## Crystals that contain selenium: calculated Debye temperature and effective electron mass

The table lists the Debye temperature and effective electron mass of 9 crystals that contain selenium, calculated at the PBEsol level with the unnamed plane-wave code.

| crystal | elastic Debye temperature (K) | electron mass (mₑ) |
|---|---|---|
| Mg2Cd3Te3Se2 (Cm) | 178.24 | 0.1 |
| LiAsSe2 (R-3m) | 308.91 | 0.2 |
| LiGaSe2 (I-42d) | 235.00 | 0.2 |
| Mg6Se5S (P-62m) | 369.92 | 0.2 |
| LaInSe3 (Pnma) | 205.06 | 0.3 |
| Na4SeSO8 (F222) | 374.58 | 0.7 |
| BeSeO4 (I-4) | 397.63 | 0.8 |
| Al4SeS3 (Pm) | 285.01 | 1.0 |
| ScCuSe2 (I-42d) | 160.34 | 1.1 |

For the crystals listed, the effective electron mass shows no evident dependence on the Debye temperature. With Debye temperature values of 369.92 K and 374.58 K, Mg6Se5S and Na4SeSO8 are nearly matched, yet their effective electron mass is 0.2 mₑ and 0.7 mₑ, respectively. The largest effective electron mass in the table, 1.1 mₑ, belongs to ScCuSe2, and the smallest, 0.1 mₑ, to Mg2Cd3Te3Se2.